### Point defects in crystals that contain zinc: computed change in volume per atom, maximum gap near the Fermi level and distance to the site's neighbours

For 8 point defects in crystals that contain zinc, the change in volume per atom, maximum gap near the Fermi level and distance to the site's neighbours were computed with PBEsol in VASP. The table shows them.

```
crystal	crystal structure	defect	change in volume (%)	max. gap near the Fermi level (eV)	mean distance to neighbours (Å)
ZnO	Imm2	6.25% N, −4.5% biaxial strain in the (110) plane	-0.1	0.5	1.9039
ZnS	P6_3mc	Ag-doped, cell of 36 atoms	0.7	1.7	2.4415
Mg4ZnCdO6	P-3m1	Al-doped, cell of 48 atoms	0.4	2.2	1.9875
ZnCdTe2	P3m1	B-doped, +1.5% biaxial strain in the (0001) plane, cell of 36 atoms	-1.0	0.5	2.3923
ZnWO4	P2/c	Bi-doped, cell of 24 atoms	6.5	2.2	2.2885
Mg4ZnO5	R-3m	6.67% F	2.8	2.7	2.2699
Zn2SeS	P3m1	16.7% Al	1.9	1.1	2.3711
ZnCdSeS	Pmm2	N-doped, cell of 32 atoms	-3.1	0.8	2.0550
```

For the 4 crystals that contain oxygen, the maximum gap near the Fermi level averages 1.9 eV. The remaining crystals average 1.0 eV. On the whole, the change in volume per atom is larger where the maximum gap near the Fermi level is larger. An exception is Al-doped Mg4ZnCdO6: its maximum gap near the Fermi level is larger than that of Zn2SeS with 16.7% Al (2.2 eV against 1.1 eV), yet its change in volume per atom is smaller (0.4 % against 1.9 %).